Here are 8 crystals that contain fluorine together with their densities. These values are calculated, not measured: the method is revPBE, and the program is VASP 6.6.1. The mean atomic mass is not a result of the calculations. It follows directly from the chemical formula.

| crystal | structure | mean atomic mass (u) | density (g/cm³) |
|---|---|---|---|
| PbF2 | fluorite | 82 | 7.30 |
| TaF3 | ReO3 type | 59 | 5.52 |
| CdF2 | fluorite | 50 | 5.83 |
| CsCaF3 | cubic perovskite | 46 | 3.77 |
| GaF | zinc blende | 44 | 3.07 |
| MnF2 | rutile | 31 | 3.64 |
| KFeF3 | cubic perovskite | 30 | 3.35 |
| ScF3 | ReO3 type | 25 | 2.45 |

As a rule, density and mean atomic mass move together in this table. A higher density tends to come with a higher mean atomic mass, though not in every case. Compare CdF2 and TaF3. CdF2 has the higher density, 5.83 g/cm³ against 5.52 g/cm³. But its mean atomic mass, 50 u, is lower than the 59 u of TaF3.

Although its atoms are heavier, TaF3 is the less dense of the two, because they take up more room: 17.90 Å³ per atom against 14.29 Å³ for CdF2. If we sort by density, PbF2 comes out on top with 7.30 g/cm³ and ScF3 ends up last with 2.45 g/cm³.